### Computed band gap and electron affinity for a set of films that contain oxygen

We calculate the band gap and electron affinity of 6 films that contain oxygen with PBE+U, using VASP 6.6.1, and collect the results in the table below. All calculations use geometries relaxed beforehand with PBEsol.

| crystal | crystal structure | film | band gap (eV) | electron affinity (eV) |
|---|---|---|---|---|
| Mg2ZnO3(11-20) | P-3m1 | 9.0 Å | 1.66 | 3.205 |
| ZnO(10-10) | wurtzite | 5.6 Å | 1.84 | 4.420 |
| ZnCdO2(100) | Pmn2_1 | 10.2 Å | 1.00 | 4.979 |
| TiO2(101) | P4_2/mnm | 9.9 Å | 2.70 | 3.998 |
| ZnSnO3(001) | C2/m | 17.6 Å | 1.57 | 6.229 |
| V2O5(010) | Pmmn | 11.6 Å | 1.66 | 4.915 |

TiO2(101) has the largest band gap in the table, 2.70 eV, and ZnCdO2(100) has the smallest, 1.00 eV. The band gap and the electron affinity mostly move in opposite directions: where the band gap is larger, the electron affinity is usually smaller. The tendency breaks for ZnO(10-10) and Mg2ZnO3(11-20). With 1.84 eV against 1.66 eV, the band gap of ZnO(10-10) is larger, yet its electron affinity (4.420 eV) is larger than that of Mg2ZnO3(11-20) (3.205 eV).